The table below lists density and lattice parameter c for 14 crystals of the NiAs type, all calculated with r2SCAN in GPAW 26.7.0.

```
crystal  density (g/cm³)   c (Å)
CoSb                 9.1  5.1512
AlAs                 4.7  5.9086
CoBi                12.1  5.2927
CdTe                 7.0  7.0710
PdSe                 8.3  5.8012
MgSe                 4.2  6.4181
RuAs                 9.2  5.5695
NiSb                 8.8  5.1276
PbO                 10.7  6.2929
PbSe                 8.0  7.5526
MoAs                 8.8  6.6813
MoP                  7.3  6.4018
TaGe                12.6  8.1589
ZnTe                 6.8  6.6477
```

TaGe shows the largest lattice parameter c in the table (8.1589 Å), while NiSb shows the smallest (5.1276 Å). No clear relation between lattice parameter c and density appears in this table.